Here we look at 9 films that contain oxygen. Their electron affinity, minimum direct gap and mean nearest-neighbour distance were calculated with PBEsol, using VASP, and are given in the table.

| crystal | crystal structure | film | electron affinity (eV) | minimum direct gap (eV) | mean nearest-neighbour distance (Å) |
|---|---|---|---|---|---|
| CdO(110) | – | 9 Å, Cd at the surface | 5.25 | 0.510 | 2.14 |
| HfCdAs2O8(100) | I-4m2 | 10.3 Å | 4.98 | 2.800 | 1.79 |
| Si2SeO3(0001) | – | 7 Å, Se at the surface | 4.12 | 2.339 | 1.70 |
| AlAgO2(11-20) | R-3m | 5.8 Å | 3.77 | 1.518 | 1.87 |
| ZnSi2SnO6(001) | C2/c | 7.7 Å | 3.53 | 2.853 | 1.70 |
| ZnBe3O4(110) | Amm2 | 5.1 Å | 3.46 | 2.980 | 1.58 |
| HfGeO4(010) | P2_1/m | 5.8 Å | 3.32 | 4.387 | 1.81 |
| ScTaO4(100) | I-4m2 | 3.9 Å | 3.23 | 4.604 | 1.93 |
| Mg4ZnO5(110) | I4/m | 9.4 Å | 2.39 | 2.762 | 2.02 |

Of all the crystals in the table, CdO(110) has the largest electron affinity (5.25 eV) and Mg4ZnO5(110) the smallest (2.39 eV). Most of the time, the crystals whose minimum direct gap is larger are the ones whose electron affinity is smaller. One case that goes against this is ZnBe3O4(110) compared with Mg4ZnO5(110). With a minimum direct gap of 2.980 eV against 2.762 eV, ZnBe3O4(110) has the larger minimum direct gap, but its electron affinity of 3.46 eV is larger than the 2.39 eV of Mg4ZnO5(110). We split the table into the 3 crystals that contain zinc and the others. The mean electron affinity is 3.13 eV for the first group and 4.11 eV for the second.